Computed band gap on the k-point mesh and maximum atomic spin moment of crystals that contain bismuth

For 6 crystals that contain bismuth, the band gap on the k-point mesh and maximum atomic spin moment were calculated with PBE+U using VASP 6.6.1, and the results are collected in the table. Zero stands for any gap under 0.1 eV. The mean atomic mass in the table was not a result of the calculations but followed from the formula of each crystal.

```
crystal               mean atomic mass (u)  gap on the k-point mesh (eV)  max. spin moment of an atom (μB)
Mn3Ag2BiO8 (R-3m)                       51                           0.0                              3.62
Cs2V2Bi2O7 (Imm2)                       69                           1.0                              1.86
Fe2Co2Bi2O9 (P2_1/c)                    53                           1.4                              4.27
Na3Cr2BiO6 (C2/m)                       40                           1.5                              2.97
KV2BiO6 (P4mm)                          45                           2.0                              1.03
Na3Fe2BiO6 (C2/m)                       40                           2.1                              4.25
```

No clear connection between the mean atomic mass and the maximum atomic spin moment was found in this set. The maximum atomic spin moment ranged from 1.03 μB for KV2BiO6 to 4.27 μB for Fe2Co2Bi2O9, so these two crystals had the smallest and the largest maximum atomic spin moment in the set.

These calculations did not show whether all of these crystals can be made, and some of them exist only on paper.